### Computed outward shift of the neighbours, defect formation energy and maximum shift of a host atom across point defects in crystals that contain aluminium

Listed below are the outward shift of the neighbours, defect formation energy and maximum shift of a host atom of 13 point defects in crystals that contain aluminium. The numbers come from calculations with MACE-MPA-0 as the method and MACE as the code.

```
crystal      crystal structure                                                                defect  mean outward shift of neighbours (Å)  defect formation energy (eV)  max. shift of a host atom (Å)
Al5W                    P6_322                            Al vacancy (site 1 of 3), cell of 47 atoms                                -0.038                         1.339                          0.076
Al2GaAsP2                 Imm2                                   Al-on-Ga antisite, cell of 30 atoms                                -0.009                        -0.382                          0.016
Al4GaAs5                  Imm2                            Al vacancy (site 1 of 2), cell of 29 atoms                                -0.244                         3.212                          0.262
GaAlP2                   P-4m2                                    P-on-Al antisite, cell of 32 atoms                                -0.103                         2.682                          0.103
AlGaO3                    C2/m                                          Al vacancy, cell of 29 atoms                                 0.218                        12.404                          0.407
Zr4AlInN2                P-6m2  In vacancy, −2% biaxial strain in the (0001) plane, cell of 31 atoms                                -0.004                         1.613                          0.035
Al3GaAs2N2                 R3m                    Ga-on-As antisite (next to 4 Al), cell of 32 atoms                                -0.022                         1.230                          0.109
Al2In2Sb3As               Pmm2           As-on-Al antisite (next to 2 As and 2 Sb), cell of 32 atoms                                 0.102                         1.235                          0.233
ScAlN2                  P4/mmm                                          Al vacancy, cell of 31 atoms                                 0.213                         4.979                          0.219
YScAl2N4                  R-3m                                          Sc vacancy, cell of 31 atoms                                 0.096                         6.802                          0.102
Y3Sc2AlN6                 P3m1                      Sc-on-Y antisite (site 2 of 3), cell of 36 atoms                                -0.071                        -0.537                          0.073
Al4CuRu                 P4/mmm                                          Cu vacancy, cell of 23 atoms                                 0.016                         1.141                          0.018
Al2GaAs2P                 P3m1                                    P-on-Ga antisite, cell of 24 atoms                                -0.053                         1.692                          0.098
```

The largest maximum shift of a host atom in this set belongs to the Al vacancy in AlGaO3 (0.407 Å) and the smallest to the Al-on-Ga antisite in Al2GaAsP2 (0.016 Å). As a rule, where the maximum shift of a host atom is larger, the defect formation energy is higher too. The tendency does not hold for the As-on-Al antisite in Al2In2Sb3As compared with the Sc vacancy in YScAl2N4. With 0.233 Å its maximum shift of a host atom is larger than the 0.102 Å of the Sc vacancy in YScAl2N4, while its defect formation energy of 1.235 eV is lower than 6.802 eV.

All defects considered here are neutral. Their energies refer to atoms exchanged with the pure elements.